**Crystals that contain antimony and their density and mean nearest-neighbour distance**

Below you'll find density and mean nearest-neighbour distance for 13 crystals that contain antimony. These are calculated values. I used SIESTA 5.4.2 with PBE. The mean atomic mass column comes straight from the formula, not from the calculations.

| crystal | structure | density (g/cm³) | mean atomic mass (u) | mean nearest-neighbour distance (Å) |
|---|---|---|---|---|
| BiSb | P2_1/m | 7.8 | 165.4 | 3.01 |
| BiSbTe2Se | Pm | 6.7 | 133.0 | 2.99 |
| La3Rh3SnSb2 | Amm2 | 8.5 | 120.9 | 2.95 |
| Ag2AuSb3 | Fmm2 | 9.3 | 129.7 | 2.91 |
| Ag3Bi2SbSe6 | P-3m1 | 7.4 | 111.4 | 2.89 |
| HgSb | Pbca | 8.8 | 161.2 | 2.83 |
| Al2GaTlSb4 | P-4m2 | 5.2 | 101.9 | 2.74 |
| GaIn2Sb2As | Imm2 | 5.3 | 103.0 | 2.67 |
| AlSb2AsP2 | P3m1 | 3.7 | 67.9 | 2.55 |
| Al2GaSbAs2 | P3m1 | 4.2 | 65.9 | 2.53 |
| Ga4SbAs2N | Pm | 5.3 | 70.6 | 2.28 |
| Ga2In3SbN6 | P3m1 | 6.2 | 57.5 | 2.10 |
| B3SbP2 | I-4m2 | 4.3 | 36.0 | 2.05 |

Of all these crystals, BiSb has the largest mean nearest-neighbour distance and B3SbP2 the smallest. The values are 3.01 Å and 2.05 Å. Crystals with a larger mean nearest-neighbour distance mostly have a higher mean atomic mass as well. It's a tendency, not a rule. La3Rh3SnSb2 and HgSb go against this. La3Rh3SnSb2 has the larger mean nearest-neighbour distance of the two (2.95 Å against 2.83 Å), but its mean atomic mass is lower: 120.9 u against 161.2 u.